# Computed distance to the site's neighbours, gap between filled and empty levels and change in volume per atom for boron-doped crystals

Calculations with rVV10 in the unnamed plane-wave code gave the distance to the site's neighbours, gap between filled and empty levels and change in volume per atom listed here for 6 boron-doped crystals.

| crystal | crystal structure | defect | mean distance to neighbours (Å) | gap between filled and empty levels (eV) | change in volume (%) |
|---|---|---|---|---|---|
| SnS2 | CdI2 type | B-doped, cell of 27 atoms | 2.388 | 0.033 | -1.71 |
| InSe | P-6m2 | B-doped, cell of 32 atoms | 2.259 | 0.000 | -1.26 |
| GeSb2Te4 | R3m | B-doped, cell of 28 atoms | 2.921 | 0.111 | -1.06 |
| Sb2Te3 | R-3m | B-doped, cell of 35 atoms | 3.173 | 0.403 | -0.41 |
| SnSe2 | CdI2 type | B-doped, cell of 27 atoms | 2.581 | 0.000 | 0.40 |
| C | Fmmm | B-doped, cell of 64 atoms | 1.489 | 0.000 | 0.80 |

As a tendency, crystals with a larger distance to the site's neighbours also showed a larger gap between filled and empty levels. This did not hold for B-doped SnSe2 and B-doped SnS2. B-doped SnSe2 had a larger distance to the site's neighbours (2.581 Å, against 2.388 Å for B-doped SnS2), and yet its gap between filled and empty levels was smaller: 0.000 eV against 0.033 eV.